So far I have finished 19 crystals of space group P4/mmm. The table shows their density, formation energy and volume per atom, all calculated with SevenNet-0 in SevenNet 0.13.0.

```
crystal    density (g/cm³)  formation energy (eV/atom)  volume per atom (Å³)
TiAlBi2O6             8.18                     −2.0143                  11.9
LiPb2BiO6             7.85                     −0.8321                  15.4
ScTaSn2O6             6.82                     −2.2627                  13.6
LiZr2GaO6             4.25                     −2.1148                  13.9
Ca2NbBiO6             5.25                     −2.1141                  15.1
Li4BrCl3              2.45                     −1.5516                  18.2
Mn6Cd2CN              7.45                     −0.0449                  12.9
Al3NiRh2              7.30                     −0.9519                  13.1
ZnCdSn2O4             6.94                     −0.8837                  14.3
CaLiO2                2.80                     −1.9527                  11.7
HfTiPb2O6             9.06                     −2.4397                  13.5
SrZr2SnO6             5.46                     −2.7600                  14.7
BaZr3O6               5.77                     −2.7627                  14.6
LiTi2AlO6             3.36                     −2.2854                  11.2
Ba2SnPbO6             7.41                     −1.9731                  15.6
GePb3Te4              7.46                     −0.3216                  33.5
Al4Ni3Pd              6.39                     −0.7401                  12.7
MnFe                  8.75                      0.0311                  10.5
Ba2ZrTiO6             5.94                     −3.1898                  14.3
```

- I see no clear relation between volume per atom and density in this table.
- Throughout, density equals the mean atomic mass over the volume per atom, times 1.6605 when the mass is in u, the volume in Å³ and the density in g/cm³.
- The 4 crystals that contain lead have a mean volume per atom of 19.5 Å³, while the others average 13.5 Å³.